We ran r2SCAN calculations in VASP 6.6.1 on 9 crystals of space group P6/mmm, and what you see in the table are the resulting density of states near the Fermi level and maximum atomic spin moment. We took the structures as relaxed with PBE and then ran the calculations on them. The mean atomic mass column is just worked out from the formula of each crystal.

| crystal | mean atomic mass (u) | DOS within 0.2 eV of the Fermi level (states/eV per atom) | max. spin moment of an atom (μB) |
|---|---|---|---|
| ScNi5 | 56 | 0.759 | 0.495 |
| FeGe | 64 | 0.539 | 2.302 |
| LuCo3P2 | 69 | 0.517 | 0.121 |
| HfCo3P2 | 70 | 0.653 | 0.434 |
| LaCo5 | 72 | 1.334 | 1.755 |
| GdCo5 | 75 | 1.261 | 6.602 |
| DyGa2 | 101 | 1.199 | 4.740 |
| LuRu5 | 113 | 0.965 | 1.209 |
| LaRu3Pb2 | 143 | 0.891 | 0.781 |

For maximum atomic spin moment, the two ends are GdCo5 at 6.602 μB and LuCo3P2 at 0.121 μB. A crystal with a higher density of states near the Fermi level here usually also has a larger maximum atomic spin moment, though it isn't a strict rule. If you compare LaRu3Pb2 with FeGe, it goes against the trend. LaRu3Pb2 has the higher density of states near the Fermi level (0.891 states/eV per atom against 0.539 states/eV per atom), and still its maximum atomic spin moment (0.781 μB) is smaller than that of FeGe (2.302 μB).